# Computed band gap and formation energy across crystals that contain sulfur

The values below are band gap and formation energy of 9 crystals that contain sulfur, computed with PBEsol as implemented in Quantum ESPRESSO 7.5.

```
crystal     structure  band gap (eV)  formation energy (eV/atom)
Sn2SeS         P4/mmm           0.00                      -0.444
TiS              R-3m           0.00                      -1.509
Sr2IrS2O2      I4/mmm           0.00                      -1.608
FeNi3S8           R-3           0.00                      -0.450
Mg2SeSO2          R3m           0.00                      -1.193
W2MoS9           Cmmm           0.00                      -0.076
Cr2NiS4        spinel           0.00                      -0.689
CoCuS2           R-3m           0.22                      -0.367
Zr2HfTiSO7         C2           1.90                      -3.036
```

The highest formation energy in the table belongs to W2MoS9 (-0.076 eV/atom), the lowest to Zr2HfTiSO7 (-3.036 eV/atom). No clear tendency links the band gap of these crystals to their formation energy. The 3 crystals that contain oxygen have a mean formation energy of -1.946 eV/atom, the others a mean of -0.589 eV/atom.